# Table: distance to the site's neighbours, change in volume per atom and substitution energy of point defects in crystals that contain zinc

Below are distance to the site's neighbours, change in volume per atom and substitution energy of 7 point defects in crystals that contain zinc. All values come from PET-MAD-S 1.6 calculations run in UPET.

```
crystal,crystal structure,defect,mean distance to neighbours (Å),change in volume (%),substitution energy (eV)
Mg2ZnCdO4,Cm,"Ga-doped, cell of 32 atoms",2.0487,-1.9,-0.9
Cu2ZnSnS4,I-4,"Cd-doped, cell of 32 atoms",2.5029,0.0,0.3
ZnCd3S4,P-43m,"In-doped, cell of 32 atoms",2.4999,0.2,0.5
Zn2TeSe,P2,"Br-doped, cell of 24 atoms",3.0068,0.4,-0.4
MgZnO2,C2/m,"Ga-doped, cell of 36 atoms",2.0391,0.4,0.5
ZnHg3Te4,P-43m,"Bi-doped, cell of 32 atoms",2.7767,0.5,1.3
ZnAl4Ni,I422,"Ag-doped, cell of 24 atoms",2.5880,1.7,0.6
```

The substitution energy spans -0.9 eV (Ga-doped Mg2ZnCdO4) to 1.3 eV (Bi-doped ZnHg3Te4). Crystals with a higher substitution energy mostly have a larger change in volume per atom. The comparison between In-doped ZnCd3S4 and Br-doped Zn2TeSe breaks the pattern. The substitution energy is 0.5 eV for In-doped ZnCd3S4 and -0.4 eV for Br-doped Zn2TeSe, but the change in volume per atom of In-doped ZnCd3S4, 0.2 %, is smaller than the 0.4 % found for Br-doped Zn2TeSe.